### Fermi velocity and density of states near the Fermi level of crystals of space group Immm

The Fermi velocity and density of states near the Fermi level in the following table were computed in GPAW 26.7.0 with r2SCAN, for 16 crystals of space group Immm. The mean atomic mass needs no calculation of this kind, since it follows from the formula of each crystal.

| crystal | mean atomic mass (u) | mean Fermi velocity (×10⁵ m/s) | DOS within 0.2 eV of the Fermi level (states/eV per atom) |
|---|---|---|---|
| NiIr2 | 148 | 3.836 | 1.1 |
| NiRu2 | 87 | 3.922 | 0.9 |
| TiAl2 | 34 | 3.492 | 0.9 |
| VNi2 | 56 | 3.600 | 0.8 |
| AlMo3 | 79 | 3.922 | 0.7 |
| Ag2Mo | 104 | 4.073 | 0.7 |
| VPt2 | 147 | 4.881 | 0.7 |
| NiAg2 | 91 | 4.501 | 0.6 |
| AgW3 | 165 | 4.256 | 0.6 |
| ReW3 | 184 | 6.466 | 0.6 |
| Ti2SiGe | 49 | 3.691 | 0.6 |
| NiCu2 | 62 | 4.835 | 0.5 |
| TiGe2 | 64 | 6.121 | 0.5 |
| Ta2SiGe | 116 | 7.192 | 0.4 |
| Al2Cu | 39 | 11.187 | 0.3 |
| Al2Ni | 38 | 7.415 | 0.3 |

Crystals with a higher density of states near the Fermi level mostly have a lower Fermi velocity. Compare Ag2Mo and Ti2SiGe: the density of states near the Fermi level is higher for Ag2Mo (0.7 states/eV per atom, against 0.6 states/eV per atom), but the Fermi velocity is higher (4.073 ×10⁵ m/s, against 3.691 ×10⁵ m/s). Al2Cu has the highest Fermi velocity in the table, 11.187 ×10⁵ m/s, and TiAl2 the lowest, 3.492 ×10⁵ m/s.